We report calculated electron affinity, band gap and effective hole mass for 7 sheets that contain hafnium. Calculations used PBE+D3(BJ) in VASP.

\begin{tabular}{lrrrr}
\hline
crystal & form & electron affinity (eV) & band gap (eV) & hole mass (mₑ) \\
\hline
Hf2TiS6 & 2 layers & 5.6 & 0.506 & 0.22 \\
ZrHf2TiS8 & single layer & 5.6 & 0.625 & 0.23 \\
Hf2SeS3 & 2 layers & 5.2 & 0.766 & 0.22 \\
ZrHfSe4 & 2 layers & 5.1 & 0.308 & 0.18 \\
ZrHf3Se7S & 2 layers & 5.1 & 0.399 & 0.19 \\
ZrHf2Se2S4 & single layer & 5.1 & 0.801 & 0.22 \\
Hf3TeSe5 & single layer & 4.9 & 0.323 & 0.16 \\
\hline
\end{tabular}

The largest band gap is found for ZrHf2Se2S4, the smallest band gap for ZrHfSe4. A larger band gap is mostly accompanied by a larger effective hole mass. ZrHf2Se2S4 deviates from this trend: its band gap (0.801 eV) exceeds that of ZrHf2TiS8 (0.625 eV), yet its effective hole mass (0.22 mₑ) is smaller than that of ZrHf2TiS8 (0.23 mₑ).